Unnamed-code calculations with r2SCAN give the maximum atomic spin moment and defect formation energy of the 8 point defects in crystals that contain oxygen listed here.

```
crystal,crystal structure,defect,max. spin moment of an atom (μB),defect formation energy (eV)
BiFeO3,R3c,"Bi-on-Fe antisite, cell of 30 atoms",3.766,3.270
Mn2O3,Ia-3,"O vacancy, cell of 39 atoms",3.750,3.645
LiCr3O8,Pnnm,"Cr vacancy (4-fold site), cell of 47 atoms",2.285,9.290
Sc3GaO6,R-3,"Sc vacancy (site 2 of 2), cell of 39 atoms",0.686,13.172
KTaO3,cubic perovskite,"Ta vacancy, cell of 39 atoms",0.541,19.554
MgZn7O8,Amm2,"Zn vacancy (site 2 of 4), cell of 31 atoms",0.376,6.066
MgSiO3,R3c,"Mg vacancy, cell of 39 atoms",0.261,8.921
K6Si2O7,P2_1/c,"H interstitial, cell of 31 atoms",0.075,2.218
```

Defect formation energy and maximum atomic spin moment show no clear relation in this table. The maximum atomic spin moment ranges from 0.075 μB for the H interstitial in K6Si2O7 to 3.766 μB for the Bi-on-Fe antisite in BiFeO3. The defects are neutral, and their energies refer to atoms exchanged with the pure elements.